Here 8 selenium-doped crystals appear with their distance to the site's neighbours, change in volume per atom and substitution energy, each computed with r2SCAN+D3(BJ) using the unnamed plane-wave code.

```
crystal     crystal structure                      defect  mean distance to neighbours (Å)  change in volume (%)  substitution energy (eV)
NbS2                 P6_3/mmc  Se-doped, cell of 24 atoms                             2.62                  0.86                     0.314
YN                  rock salt  Se-doped, cell of 54 atoms                             2.65                  2.05                     1.389
BeCl2                    Ibam  Se-doped, cell of 30 atoms                             2.21                  0.80                     2.928
SrSiO3       cubic perovskite  Se-doped, cell of 40 atoms                             2.33                 10.58                     7.497
GeO2                 P4_2/mnm  Se-doped, cell of 48 atoms                             1.99                  1.61                     5.453
Ba2IrO4                I4/mmm  Se-doped, cell of 35 atoms                             2.42                  3.95                     3.011
AlIn3BiAs3               Amm2  Se-doped, cell of 32 atoms                             2.69                 −1.14                    −1.405
LiNbO3                    R3c  Se-doped, cell of 40 atoms                             2.44                  5.22                     5.415
```

The table shows a tendency for the change in volume per atom to increase with the substitution energy. Se-doped GeO2 breaks the pattern relative to Se-doped Ba2IrO4. Its substitution energy is higher (5.453 eV against 3.011 eV), and still its change in volume per atom is smaller (1.61 % against 3.95 %). Averaged over the 4 crystals that contain oxygen, the substitution energy is 5.344 eV. The remaining crystals average 0.806 eV. Se-doped AlIn3BiAs3 shows the lowest substitution energy, −1.405 eV, and Se-doped SrSiO3 the highest, 7.497 eV.

The defect energies are for neutral defects, with atoms exchanged with the pure elements.